Below are 9 crystals of space group Immm. Their Debye temperature, maximum zone-centre phonon frequency without LO shift and shear modulus come from SevenNet-0 calculations carried out in SevenNet 0.13.0.

```
crystal    elastic Debye temperature (K)  max. phonon at Γ, no LO shift (cm⁻¹)  shear modulus (GPa)
Hf3C2N                            465.75                                567.90                  136
YSc2N3                            663.53                                546.53                  105
Ti4WN5                            571.94                                541.47                  101
VW3Si8                            398.03                                366.51                   68
MnFeNi5Pt                         339.86                                267.65                   56
Fe2NiCu2                          339.38                                222.07                   45
Ta2WMo                            217.61                                162.74                   43
Sr2MnO3                           389.59                                436.43                   43
Mn5In6Co                          236.04                                234.33                   26
```

Comparing any two crystals, the one with the higher Debye temperature usually has the higher shear modulus too. For Sr2MnO3 and Fe2NiCu2, the Debye temperature is 389.59 K and 339.38 K, and the shear modulus is 43 GPa and 45 GPa. Here the crystal with the higher Debye temperature has the lower shear modulus, against the tendency. Of the crystals listed, 3 contain nitrogen. Their mean shear modulus is 114 GPa, compared with 47 GPa for the others.